This entry covers 14 crystals of space group P-6m2. Their minimum direct gaps come from r2SCAN calculations run in GPAW. Before these calculations, all structures had been relaxed with PBEsol. The mean atomic mass in the table is not a calculated result. It follows directly from the formula.

```
crystal    mean atomic mass (u)  minimum direct gap (eV)
CsSr2AsI2                 106.1                    0.851
RbBa2PCl2                  77.0                    1.669
Rb4PBr                     75.5                    0.641
BaLiAs                     73.1                    0.934
KZnAs                      59.8                    0.892
Ca2AsBr                    58.7                    1.711
Na6BiSb                    58.6                    0.603
LaScO3                     46.4                    2.427
LaAlO3                     42.8                    2.671
AlGaIn2O6                  42.2                    2.811
LuSc2AlO6                  38.8                    4.171
YSc2AlO6                   30.2                    4.023
LiScS2                     29.0                    1.291
Sc2AlGaO6                  28.3                    3.987
```

Crystals with a larger minimum direct gap mostly have a lower mean atomic mass. RbBa2PCl2 and Na6BiSb go against this: RbBa2PCl2 has a minimum direct gap of 1.669 eV and Na6BiSb one of 0.603 eV, but the mean atomic mass is 77.0 u for RbBa2PCl2 and 58.6 u for Na6BiSb, so that of RbBa2PCl2 is higher. The same break in the trend shows up for LaAlO3 and LiScS2. Although LaAlO3 has the larger minimum direct gap of the two (2.671 eV versus 1.291 eV), its mean atomic mass (42.8 u) is higher than that of LiScS2 (29.0 u). Averaged over the 5 crystals that contain aluminium, the minimum direct gap is 3.533 eV. For the rest it is 1.224 eV. Looking at the minimum direct gap, Na6BiSb is at the low end of the table with 0.603 eV and LuSc2AlO6 at the high end with 4.171 eV.